## Calculated density of states near the Fermi level, density and mean nearest-neighbour distance of crystals that contain cobalt

Below are 14 crystals that contain cobalt with their density of states near the Fermi level, density and mean nearest-neighbour distance. The values come from PBEsol calculations run in VASP.

| crystal | structure | DOS within 0.2 eV of the Fermi level (states/eV per atom) | density (g/cm³) | mean nearest-neighbour distance (Å) |
|---|---|---|---|---|
| CoNi2Ir3Si3 | I-4m2 | 1.069 | 11.213 | 2.360 |
| FeCoPd2 | Heusler | 1.570 | 10.352 | 2.575 |
| Mn3Co5 | P3m1 | 1.403 | 9.435 | 2.396 |
| FeCo4Ni3 | P-4m2 | 0.861 | 9.266 | 2.434 |
| InCo2Sb | C2/m | 0.752 | 9.227 | 2.526 |
| Fe2Co3Ni3 | P-4m2 | 0.756 | 9.135 | 2.447 |
| Fe2Co3Cu3 | P4mm | 0.821 | 9.063 | 2.442 |
| CoGe | R-3m | 0.829 | 8.896 | 2.430 |
| TiCoNiRu | F-43m | 0.872 | 8.890 | 2.529 |
| Fe6CoPd | Amm2 | 0.764 | 8.868 | 2.445 |
| Al6CoPt3 | P3m1 | 0.313 | 8.785 | 2.483 |
| Fe5Co3 | C2/m | 0.744 | 8.642 | 2.414 |
| MgCo3C | Pm-3m | 0.694 | 6.827 | 2.019 |
| NaCoO2 | Pmmn | 0.772 | 4.954 | 1.954 |

The density of states near the Fermi level is highest for FeCoPd2, at 1.570 states/eV per atom, and lowest for Al6CoPt3, at 0.313 states/eV per atom. Where the density of states near the Fermi level is higher, the density is mostly higher too. TiCoNiRu and InCo2Sb go against this. Although TiCoNiRu has the higher density of states near the Fermi level of the two (0.872 states/eV per atom and 0.752 states/eV per atom), its density of 8.890 g/cm³ is lower than the 9.227 g/cm³ of InCo2Sb. Fe6CoPd and NaCoO2 have nearly the same density of states near the Fermi level, 0.764 states/eV per atom and 0.772 states/eV per atom, but clearly different densities: 8.868 g/cm³ and 4.954 g/cm³.